### Crystals of three elements: calculated Poisson's ratio, Young's modulus and minimum optical phonon frequency

Here we compare 15 crystals of three elements in terms of their Poisson's ratio, Young's modulus and minimum optical phonon frequency. The values were computed with optB88-vdW, using SIESTA 5.4.2.

```
crystal          structure  Poisson's ratio  Young's modulus (GPa)  min. optical phonon at Γ (cm⁻¹)
GaBN2                  R3m           0.2661                 315.83                           258.17
ZnGeN2                R-3m           0.2508                 294.95                           125.85
V6NiCu                Pm-3           0.3053                 229.71                           147.73
TaNbAs2               Imm2           0.2754                 225.64                           126.29
SrZnO2              P4/mmm           0.2650                 146.25                          −166.63
Rb2Sn2O5            P4/mmm           0.3135                  81.65                            82.48
PdPtS2                 R3m           0.3227                  68.92                           119.20
SrPbF4                R-3m           0.3554                  68.44                            63.39
Sc4GeTe7             P-3m1           0.2566                  60.85                            25.68
In4Sb3P              P-43m           0.2936                  51.56                            36.63
GeSeS                 P2/m           0.2879                  50.68                            72.75
GaInS2               P-6m2           0.2578                  50.25                            27.72
Ge3SnS4                 Pm           0.2149                  42.59                            32.65
KHgCl3    cubic perovskite           0.3477                  30.81                           −34.07
RbHgBr3   cubic perovskite           0.3450                  28.81                            15.33
```

There is a general tendency for the minimum optical phonon frequency to be higher where the Young's modulus is higher. A counterexample is provided by SrZnO2 and GeSeS. With a Young's modulus of 146.25 GPa, SrZnO2 lies above GeSeS at 50.68 GPa, but its minimum optical phonon frequency, at −166.63 cm⁻¹, is lower than the 72.75 cm⁻¹ found for GeSeS. The minimum optical phonon frequency is highest for GaBN2 (258.17 cm⁻¹) and lowest for SrZnO2 (−166.63 cm⁻¹). Readers new to such tables should know that negative entries stand for imaginary frequencies. An imaginary frequency means the structure is not stable in the form given.